For 10 crystals that contain aluminium, the basal-plane lattice thermal conductivity at 300 K and volume per atom are given in the following table. The values were obtained from calculations with PET-MAD-S 1.6 in UPET 0.3.1.

| crystal | basal-plane lattice thermal conductivity at 300 K (W/(m K)) | volume per atom (Å³) |
|---|---|---|
| AlN (P4_2/mnm) | 175 | 10.821 |
| AlBAs2 (R3m) | 84 | 18.237 |
| Al2BAs3 (I-4m2) | 67 | 19.726 |
| AlP (P4_2/mnm) | 48 | 21.530 |
| Al3Sb2As (I-4m2) | 37 | 27.241 |
| Al2SbP (P3m1) | 35 | 24.829 |
| AlAs (P4_2/mnm) | 28 | 24.010 |
| Al5Sb3P2 (R3m) | 28 | 25.730 |
| AlSb (P4_2/mnm) | 16 | 30.922 |
| ScAlP2 (P3m1) | 15 | 23.385 |

Of all crystals in the table, AlN has the highest basal-plane lattice thermal conductivity at 300 K, 175 W/(m K), while ScAlP2 has the lowest basal-plane lattice thermal conductivity at 300 K, 15 W/(m K). When the crystals are compared in pairs, the one with the larger volume per atom usually has the lower basal-plane lattice thermal conductivity at 300 K. The trend does not hold everywhere. Compared with ScAlP2, Al3Sb2As has a larger volume per atom (27.241 Å³ against 23.385 Å³), but its basal-plane lattice thermal conductivity at 300 K is higher (37 W/(m K) against 15 W/(m K)).